Table of density, formation energy and volume per atom for crystals that contain tellurium

This table covers 10 crystals that contain tellurium. Listed are density, formation energy and volume per atom, calculated at the AM05 level with VASP 6.6.1. The mean atomic mass column is derived from the formula and was not calculated.

| crystal | structure | mean atomic mass (u) | density (g/cm³) | formation energy (eV/atom) | volume per atom (Å³) |
|---|---|---|---|---|---|
| SiTe2 | P4_12_12 | 94.4 | 4.74 | 0.026 | 33.105 |
| GaCuTeS | Cc | 73.2 | 5.45 | −0.368 | 22.313 |
| Ge4Te2SeS | Pm | 82.1 | 5.63 | −0.123 | 24.224 |
| GeSb2Te2Se2 | I-4m2 | 104.2 | 6.03 | −0.064 | 28.677 |
| AlAgTe2 | P3m1 | 97.5 | 6.17 | −0.200 | 26.251 |
| BeCu3Te4 | P-43m | 88.8 | 6.18 | −0.054 | 23.836 |
| ZrSn3Te8 | R-3m | 122.3 | 6.43 | −0.256 | 31.607 |
| Ge3SnTe4 | C2/m | 105.9 | 6.47 | −0.126 | 27.159 |
| GeBi2Te4 | I-4m2 | 143.0 | 7.27 | −0.057 | 32.677 |
| PbBi2Te4 | I-4m2 | 162.2 | 7.58 | −0.151 | 35.555 |

The table shows a tendency for volume per atom to be larger where mean atomic mass is higher. The tendency does not hold for Ge3SnTe4 and SiTe2. With mean atomic mass values of 105.9 u and 94.4 u, the volume per atom of Ge3SnTe4 is smaller: 27.159 Å³ against 33.105 Å³. The largest volume per atom in the table belongs to PbBi2Te4 at 35.555 Å³, the smallest to GaCuTeS at 22.313 Å³.